**Table of minimum direct gap, ionisation energy and electron affinity, films that contain nitrogen**

The table gives minimum direct gap, ionisation energy and electron affinity of 8 films that contain nitrogen. These are calculated values, obtained with PBE+D3 in GPAW. All geometries come from a prior relaxation with PBEsol.

```
crystal        crystal structure    film  minimum direct gap (eV)  ionisation energy (eV)  electron affinity (eV)
MgGeN2(11-20)               P3m1   4.8 Å                     0.94                     5.2                    4.27
GaInN2(010)               Pmc2_1   5.8 Å                     1.00                     5.2                    4.22
ZnSiN2(11-20)               P3m1   9.1 Å                     1.12                     5.1                    3.99
Si3N4(0001)               P6_3/m   5.8 Å                     2.34                     6.0                    3.62
GaAlN2(100)               Pmn2_1   9.4 Å                     2.49                     5.9                    3.38
AlGaPN(010)                   Cm   3.5 Å                     2.87                     5.8                    3.10
Si2N2O(110)               Cmc2_1   9.4 Å                     3.88                     6.7                    3.01
AlN(10-10)              wurtzite  13.5 Å                     2.87                     5.7                    2.86
```

Crystals with a larger electron affinity mostly have a smaller minimum direct gap. Si2N2O(110) and AlN(10-10) go against this. Si2N2O(110) has the larger electron affinity (3.01 eV against 2.86 eV), yet its minimum direct gap is larger: 3.88 eV against 2.87 eV.